Formation energy and mean nearest-neighbour distance of crystals that contain nitrogen

The table below holds 12 crystals that contain nitrogen. Its columns give the formation energy and mean nearest-neighbour distance. The values come from calculations with MACE-MPA-0 in MACE. The column for mean atomic mass comes from the chemical formula alone.

```
crystal            formation energy (eV/atom)  mean nearest-neighbour distance (Å)  mean atomic mass (u)
Hf4Mo2BN (P-3m1)                       -0.378                               2.4470                   116
TaSN (P2_1/c)                          -0.891                               2.2564                    76
Pt2IN (P-4m2)                           0.496                               2.2261                   133
RuMoCN (P-6m2)                          0.206                               2.1676                    56
HfTi5N6 (P-31m)                        -1.504                               2.1648                    42
ZrHfTi2N4 (Cm)                         -1.745                               2.1609                    53
ScGaN2 (Pmmn)                          -0.991                               2.1370                    36
Sc4Al3N7 (Immm)                        -1.575                               2.1282                    26
Ti4VCN4 (R3m)                          -1.489                               2.0973                    31
AlIn2N3 (P3m1)                         -0.369                               2.0476                    50
Sc2GaAsN4 (Pm)                         -0.828                               1.9575                    36
Mg4Si3SnN8 (P3m1)                      -0.755                               1.8458                    26
```

Crystals with a larger mean nearest-neighbour distance mostly have a higher mean atomic mass as well. This is a tendency, not a strict rule. Sc4Al3N7 and Sc2GaAsN4 do not fit the tendency. Sc4Al3N7 has a larger mean nearest-neighbour distance (2.1282 Å, against 1.9575 Å for Sc2GaAsN4). Its mean atomic mass is lower all the same (26 u, against 36 u). The largest mean nearest-neighbour distance in the table is that of Hf4Mo2BN. The smallest is that of Mg4Si3SnN8.